# Electronic permittivity and elastic constant C44 for a set of crystals that contain lithium

The electronic permittivity and elastic constant C44 listed here for 9 crystals that contain lithium are calculated values. We obtained them with r2SCAN in the unnamed plane-wave code.

```
crystal    structure  electronic relative permittivity  C44 (GPa)
LiCoO2          R-3m                             6.034       67.4
Li2TaNbO6        R-3                             5.291      120.9
LiNbO3           R3c                             4.900       58.8
Li2TaNbO6         R3                             4.800       75.5
NaLiNb2O6         R3                             4.767       25.6
LiTaO3           R3c                             4.628       95.7
LiNbO3           R-3                             4.153       21.9
LiCuIBr         P3m1                             3.954        6.9
Li2HCl          R-3m                             3.144       20.6
```

Li2TaNbO6 (R-3) has the highest elastic constant C44 in the table, at 120.9 GPa. The lowest elastic constant C44 belongs to LiCuIBr, at 6.9 GPa. Across the table, a higher elastic constant C44 tends to go with a higher electronic permittivity. LiTaO3 and LiNbO3 (R3c) go against this tendency. LiTaO3 has the higher elastic constant C44 of the two (95.7 GPa against 58.8 GPa), yet its electronic permittivity (4.628) is lower than that of LiNbO3 (R3c) (4.900). If you separate the 3 crystals that contain tantalum from the others, their mean elastic constant C44 is 97.4 GPa, against 33.5 GPa for the remainder.